The band gaps of 7 crystals of space group C2/m that contain nitrogen appear in the table that follows. They come from calculations with PBE, carried out in Quantum ESPRESSO. We should add that the mean atomic mass comes from the formula of each crystal rather than from the calculations.

\begin{tabular}{lrr}
\hline
crystal & band gap (eV) & mean atomic mass (u) \\
\hline
YAl3N4 & 1.9 & 28.2 \\
MgPbC2N4 & 1.0 & 38.9 \\
ScAl2In2N5 & 1.8 & 39.9 \\
YGa3N4 & 1.0 & 44.3 \\
YIn3N4 & 0.3 & 61.2 \\
Ta3CrMo2N6 & 0.0 & 72.6 \\
Ta5WN6 & 0.0 & 97.7 \\
\hline
\end{tabular}

Where only one element changes, moving down its group, the band gap decreases each time: YAl3N4 1.9 eV, YGa3N4 1.0 eV, YIn3N4 0.3 eV. As a general tendency, where the mean atomic mass is higher, the band gap is smaller. Compare ScAl2In2N5 with MgPbC2N4. The mean atomic mass of ScAl2In2N5 is higher (39.9 u against 38.9 u), while its band gap is larger (1.8 eV against 1.0 eV).